## Crystals of space group Cm: formation energy, band gap and volume per atom

For 11 crystals of space group Cm, the formation energy, band gap and volume per atom were calculated with r2SCAN in VASP 6.6.1 and are given in the table.

```
crystal     formation energy (eV/atom)  band gap (eV)  volume per atom (Å³)
Si5GeSnC3                       0.2525          0.000                14.876
Ge2Sb2Te4S                     -0.0456          0.242                30.989
Ge8Te5Se3                      -0.0792          0.385                26.344
GaIn4BAs6                      -0.2009          0.000                24.776
AlIn2AsN2                      -0.3276          0.000                17.534
TiTaNbAl9                      -0.4344          0.000                15.659
Nb2W2As3P5                     -0.4611          0.000                16.221
TaVN2                          -0.9491          0.000                11.819
AlBiO3                         -2.3157          2.569                11.886
CaNbVO6                        -2.9900          2.862                12.999
La3AlO6                        -3.5619          3.510                14.533
```

Of all entries, Ge2Sb2Te4S has the largest volume per atom, at 30.989 Å³, and TaVN2 the smallest, at 11.819 Å³. Crystals with a larger volume per atom mostly have a higher formation energy as well. Compare GaIn4BAs6 with Si5GeSnC3: volume per atom 24.776 Å³ against 14.876 Å³, formation energy -0.2009 eV/atom against 0.2525 eV/atom. The volume per atom of GaIn4BAs6 is larger, yet its formation energy is lower. Mean volume per atom: 24.070 Å³ for the 3 crystals that contain germanium, 15.678 Å³ for the rest.